VASP 6.6.1 calculations with PBE+U provided the volume per atom, band gap on the k-point mesh and net spin moment per atom of the 9 crystals of space group Fdd2 in the table. Zero stands for any gap under 0.1 eV. The column of mean atomic mass depends only on the formula of each crystal, not on the calculations.

| crystal | mean atomic mass (u) | volume per atom (Å³) | gap on the k-point mesh (eV) | net moment per atom (μB) |
|---|---|---|---|---|
| MnTl2Ge2O6 | 64.1 | 17.9 | 2.37 | 0.5 |
| Fe2S2O9 | 24.6 | 17.1 | 0.93 | 0.0 |
| K2FeC2O6 | 23.1 | 16.0 | 3.65 | 0.0 |
| K2NiSi2O6 | 26.3 | 15.2 | 3.93 | 0.2 |
| NiAg2Ge2O6 | 46.9 | 14.7 | 0.81 | 0.2 |
| FeAg2Si2O6 | 38.5 | 14.3 | 1.28 | 0.4 |
| V2Fe2O7 | 29.6 | 14.0 | 1.82 | 0.7 |
| SrMnOF4 | 33.5 | 13.7 | 1.39 | 0.4 |
| CaV2P2O10 | 24.3 | 11.5 | 1.86 | 0.1 |

The mean atomic mass and the net spin moment per atom tend to increase together across the table. NiAg2Ge2O6 and V2Fe2O7 are one exception. NiAg2Ge2O6 has the higher mean atomic mass of the two, 46.9 u compared with 29.6 u, while its net spin moment per atom, 0.2 μB, is smaller than that of V2Fe2O7, 0.7 μB.